For 8 crystals that contain tin, the density and minimum direct gap were calculated with PBEsol+D3(BJ) in GPAW 26.7.0. The results follow. The mean atomic mass follows directly from each formula and is not a calculated quantity.

```
crystal            density (g/cm³)  minimum direct gap (eV)  mean atomic mass (u)
SnC (P6_3mc)                   7.0                     1.00                    65
SnC (P3m1)                     7.0                     0.97                    65
SnC (zinc blende)              7.0                     0.90                    65
CdSnO2 (I4mm)                  6.3                     0.90                    66
ZnSnO2 (I4mm)                  5.8                     1.34                    54
MgSnO2 (I4mm)                  4.4                     2.04                    44
KLiSnN2 (P-4m2)                3.9                     0.84                    39
SnO2 (Fd-3m)                   2.9                     1.74                    50
```

- Averaged over the 3 crystals that contain carbon, the density is 7.0 g/cm³. The remaining crystals average 4.7 g/cm³.
- Where the density is higher, the mean atomic mass is mostly higher too.
- SnC (P6_3mc) and CdSnO2 depart from this. SnC (P6_3mc) has the higher density (7.0 g/cm³ against 6.3 g/cm³), yet its mean atomic mass is lower (65 u against 66 u).
- The volume per atom of CdSnO2 is 17.414 Å³, that of SnC (P6_3mc) is 15.555 Å³. Since density is mean atomic mass over volume per atom, the larger volume makes CdSnO2 less dense than SnC (P6_3mc), despite its heavier atoms.